The table lists the electron affinity and minimum direct gap of 12 films that contain gallium, calculated with HSE06@PBE in GPAW. The geometries come from an earlier relaxation with another method, PBEsol.

| crystal | crystal structure | film | electron affinity (eV) | minimum direct gap (eV) |
|---|---|---|---|---|
| AlGaO3(0001) | R-3 | 4.4 Å | 2.6 | 4.56 |
| LiGaO2(11-20) | R-3m | 5.8 Å | 3.1 | 4.18 |
| LiGaS2(100) | Pmn2_1 | 13.3 Å | 3.4 | 3.47 |
| Al2GaInN4(010) | Cm | 6.4 Å | 3.7 | 2.76 |
| GaAlN2(11-20) | R3m | 4.7 Å | 3.6 | 2.66 |
| GaP(110) | zinc blende | 7.7 Å | 3.9 | 2.52 |
| AlGaInP3(010) | Imm2 | 4.0 Å | 3.5 | 2.49 |
| AlGaInAs3(100) | Imm2 | 4.1 Å | 3.4 | 2.14 |
| GaInN2(11-20) | – | 7 Å, Ga at the surface | 4.6 | 1.88 |
| AlGaSe3(010) | Cm | 5.7 Å | 4.1 | 1.84 |
| Al2GaSb3(11-20) | – | 9 Å, Sb at the surface | 3.9 | 1.66 |
| AlGa4N5(100) | I-4 | 14.1 Å | 5.6 | 0.77 |

The largest electron affinity belongs to AlGa4N5(100), at 5.6 eV, and the smallest electron affinity to AlGaO3(0001), at 2.6 eV. Crystals with a larger electron affinity mostly have a smaller minimum direct gap. An exception: Al2GaInN4(010) has a larger electron affinity than AlGaInAs3(100) (3.7 eV against 3.4 eV), and still its minimum direct gap of 2.76 eV is larger than that of AlGaInAs3(100), 2.14 eV. For the 4 crystals that contain nitrogen, the mean electron affinity is 4.4 eV. For the rest it is 3.5 eV.